### Calculated volume per atom and density of crystals that contain boron

The values in this table come from MACE-MPA-0 calculations in MACE 0.3.16 and cover the volume per atom and density of 8 crystals that contain boron. The formula alone fixes the mean atomic mass, so this column is not a calculated result.

| crystal | volume per atom (Å³) | mean atomic mass (u) | density (g/cm³) |
|---|---|---|---|
| SrAl2B2S7 (R32) | 26.882 | 32.3 | 1.995 |
| AlB3N4 (R3m) | 7.092 | 14.4 | 3.379 |
| AlB4N5 (R3m) | 6.849 | 14.0 | 3.401 |
| Cd2B2O5 (P-1) | 12.306 | 36.3 | 4.894 |
| FeB2 (P6/mmm) | 7.075 | 25.8 | 6.061 |
| Ni2B (antifluorite) | 9.440 | 42.7 | 7.517 |
| Hf3CoRu2B3 (Amm2) | 12.686 | 92.1 | 12.057 |
| FePtB (Ima2) | 10.979 | 87.2 | 13.196 |

The table shows a tendency for the volume per atom to increase along with the mean atomic mass. The tendency does not hold between FePtB and SrAl2B2S7: the mean atomic mass is 87.2 u for FePtB and 32.3 u for SrAl2B2S7, but the volume per atom is 10.979 Å³ for FePtB and 26.882 Å³ for SrAl2B2S7, so FePtB has the smaller volume per atom.